**Calculated elastic constant C13, bulk modulus and elastic constant C44 for crystals of space group I-4**

The table lists 10 crystals of space group I-4 with their elastic constant C13, bulk modulus and elastic constant C44. I calculated all values with SevenNet-l3i5 in SevenNet.

| crystal | C13 (GPa) | bulk modulus (GPa) | C44 (GPa) |
|---|---|---|---|
| W2SiGeO8 | 168.13 | 242 | 61.70 |
| Si4PbC5 | 134.39 | 180 | 152.34 |
| YGaCu2S4 | 58.24 | 63 | 15.70 |
| MgBeSi2As4 | 54.14 | 65 | 32.73 |
| Ga2CuAuSe4 | 49.02 | 57 | 20.54 |
| Cd2SiSnP4 | 46.74 | 57 | 30.41 |
| SrCaMo2O8 | 44.13 | 66 | 25.36 |
| SrCaWMoO8 | 42.52 | 66 | 24.13 |
| ScAlCdTe4 | 17.25 | 22 | 13.49 |
| ScSbO4 | 15.76 | 19 | 11.68 |

Crystals with a higher elastic constant C13 mostly have a higher elastic constant C44 as well, though not in every case. I note an exception in YGaCu2S4 and Cd2SiSnP4. The elastic constant C13 is 58.24 GPa for YGaCu2S4 and 46.74 GPa for Cd2SiSnP4, and the elastic constant C44 is 15.70 GPa and 30.41 GPa, so the elastic constant C44 of YGaCu2S4 is lower. The highest elastic constant C13 in the table belongs to W2SiGeO8, at 168.13 GPa, and the lowest to ScSbO4, at 15.76 GPa. Mean elastic constant C13: 100.85 GPa for the 4 crystals that contain silicon, 37.82 GPa for all others.